**Phosphorus-doped crystals: gap between filled and empty levels, maximum atomic spin moment and distance to the site's neighbours**

The numbers below are calculated, not measured: gap between filled and empty levels, maximum atomic spin moment and distance to the site's neighbours for 9 phosphorus-doped crystals, obtained with PBE in VASP 6.6.1.

| crystal | crystal structure | defect | gap between filled and empty levels (eV) | max. spin moment of an atom (μB) | mean distance to neighbours (Å) |
|---|---|---|---|---|---|
| BaMgSe2 | R-3m | P-doped, cell of 28 atoms | 0.0 | 0.27 | 2.79 |
| Mg2Se3C2O3 | C2 | P-doped, cell of 30 atoms | 0.3 | 0.25 | 1.70 |
| Sr4Se3S | R-3m | P-doped, cell of 32 atoms | 0.1 | 0.29 | 3.11 |
| TaNbO5 | Pm | P-doped, cell of 28 atoms | 0.7 | 0.35 | 2.56 |
| LiMgVO4 | Cmcm | P-doped, cell of 28 atoms | 0.0 | 0.33 | 2.20 |
| TiSiC2 | P3m1 | P-doped, cell of 48 atoms | 0.0 | 0.13 | 2.40 |
| Bi2SeO2 | I4/mmm | P-doped, cell of 25 atoms | 0.0 | 0.23 | 3.57 |
| TiSiO4 | C2 | P-doped, cell of 36 atoms | 1.4 | 0.37 | 2.25 |
| HfSiC2 | P3m1 | P-doped, cell of 32 atoms | 0.0 | 0.12 | 2.17 |

Of all the entries, P-doped HfSiC2 has the smallest maximum atomic spin moment (0.12 μB), while P-doped TiSiO4 has the largest (0.37 μB). There is a general tendency for the maximum atomic spin moment to be larger when the gap between filled and empty levels is larger, but it is a tendency, not a strict rule. Compare P-doped Mg2Se3C2O3 with P-doped LiMgVO4. Although P-doped Mg2Se3C2O3 has the larger gap between filled and empty levels, 0.3 eV against 0.0 eV, its maximum atomic spin moment of 0.25 μB is smaller than that of P-doped LiMgVO4, 0.33 μB. The mean maximum atomic spin moment is 0.17 μB for the 3 crystals that contain carbon and 0.31 μB for all the others.